### On the density, formation energy and volume per atom of crystals that contain ruthenium

In this table you will find 10 crystals that contain ruthenium. I computed their density, formation energy and volume per atom with TPSS, running VASP 6.6.1. The mean atomic mass is taken from the formula, so it is not a calculated result like the rest of the table.

| crystal | structure | mean atomic mass (u) | density (g/cm³) | formation energy (eV/atom) | volume per atom (Å³) |
|---|---|---|---|---|---|
| CoRuSi2 | P4/mmm | 54 | 7.807 | -0.579 | 11.495 |
| Sr2TiRuO6 | P4/mmm | 42 | 5.737 | -2.541 | 12.162 |
| RuSi | P2_13 | 65 | 8.249 | -0.682 | 12.999 |
| VRu3 | Cu3Au type | 89 | 10.912 | -0.074 | 13.474 |
| PtRu2 | P-62m | 132 | 15.576 | 0.064 | 14.115 |
| Ti3RuOs2 | P-3m1 | 104 | 11.906 | -0.747 | 14.531 |
| IrRu | CsCl type | 147 | 16.670 | 0.605 | 14.608 |
| TaRu | CsCl type | 141 | 14.874 | -0.270 | 15.742 |
| Ru2SiGe3 | P3m1 | 75 | 7.396 | 0.137 | 16.768 |
| RuSi | P6_3/mmc | 65 | 6.367 | 0.086 | 16.841 |

As a rough rule, the higher the formation energy, the larger the volume per atom, with some exceptions. I would point to CoRuSi2 and Ti3RuOs2 as a case that goes against this. Although CoRuSi2 has the higher formation energy (-0.579 eV/atom, compared with -0.747 eV/atom), its volume per atom (11.495 Å³) is smaller than that of Ti3RuOs2 (14.531 Å³). I find the highest formation energy for IrRu, at 0.605 eV/atom, and the lowest for Sr2TiRuO6, at -2.541 eV/atom.